For 12 crystals of four elements, we calculated the shear modulus and longitudinal speed of sound. The calculations used SevenNet-0 and were carried out in SevenNet.

```json
[
  {"crystal": "RbNaBeF4", "structure": "P6_3", "shear modulus (GPa)": 10, "longitudinal speed of sound (km/s)": 3.7},
  {"crystal": "NaFeAsO4", "structure": "Pnma", "shear modulus (GPa)": 26, "longitudinal speed of sound (km/s)": 5.0},
  {"crystal": "YScTa2O8", "structure": "P2", "shear modulus (GPa)": 54, "longitudinal speed of sound (km/s)": 5.6},
  {"crystal": "BaSrTa2O6", "structure": "Fm-3m", "shear modulus (GPa)": 75, "longitudinal speed of sound (km/s)": 5.7},
  {"crystal": "Zn3Ga2GeO8", "structure": "Cm", "shear modulus (GPa)": 48, "longitudinal speed of sound (km/s)": 6.2},
  {"crystal": "Al3BAs2P2", "structure": "Pm", "shear modulus (GPa)": 34, "longitudinal speed of sound (km/s)": 6.3},
  {"crystal": "Zn4SiSnO8", "structure": "C2/m", "shear modulus (GPa)": 56, "longitudinal speed of sound (km/s)": 6.4},
  {"crystal": "LaSc2TiO6", "structure": "P-3m1", "shear modulus (GPa)": 37, "longitudinal speed of sound (km/s)": 6.4},
  {"crystal": "B6Sb2AsP3", "structure": "Pm", "shear modulus (GPa)": 49, "longitudinal speed of sound (km/s)": 6.5},
  {"crystal": "GdY3Al4O12", "structure": "Pm", "shear modulus (GPa)": 97, "longitudinal speed of sound (km/s)": 7.4},
  {"crystal": "Zr2HfTi3N6", "structure": "P3m1", "shear modulus (GPa)": 110, "longitudinal speed of sound (km/s)": 7.4},
  {"crystal": "YScSi2O7", "structure": "C2/m", "shear modulus (GPa)": 57, "longitudinal speed of sound (km/s)": 7.7}
]
```

YScSi2O7 has the highest longitudinal speed of sound in the table. The lowest belongs to RbNaBeF4. There is a clear tendency here. The longitudinal speed of sound is usually higher when the shear modulus is higher. The tendency does not hold for BaSrTa2O6 and B6Sb2AsP3. Of the two, BaSrTa2O6 has the higher shear modulus, at 75 GPa compared with 49 GPa. But its longitudinal speed of sound of 5.7 km/s is lower than the 6.5 km/s of B6Sb2AsP3.